C-axis product of resistivity and mean free path and phonon-limited resistivity at 300 K for crystals that contain niobium

The calculations covered 9 crystals that contain niobium. They were done in the unnamed plane-wave code with r2SCAN. The table records the c-axis product of resistivity and mean free path and phonon-limited resistivity at 300 K for each. These calculations did not show whether every crystal here can be made. Some exist only on paper.

```
crystal   structure  c-axis product of resistivity and mean free path (×10⁻¹⁶ Ω m²)  resistivity from phonons at 300 K (μΩ cm)
NbAl3Ni2     P4/mmm                                                            12.1                                       12.9
TiNbCu       P4/nmm                                                            15.9                                       27.4
HfNbCN         P3m1                                                            19.1                                       26.0
NbAlC2         R-3m                                                            19.6                                       40.4
NbWC2         P-6m2                                                            30.2                                       31.3
TaNbVN3         P-6                                                            35.7                                       22.1
Nb2GaC          R3m                                                            37.3                                       20.5
Nb2AlC          R3m                                                            45.3                                       15.7
Ta2NbCN2      P-6m2                                                            78.7                                       23.7
```

The phonon-limited resistivity at 300 K ranged from 12.9 μΩ cm for NbAl3Ni2 to 40.4 μΩ cm for NbAlC2. We looked for a link between phonon-limited resistivity at 300 K and c-axis product of resistivity and mean free path. The table showed none that was clear.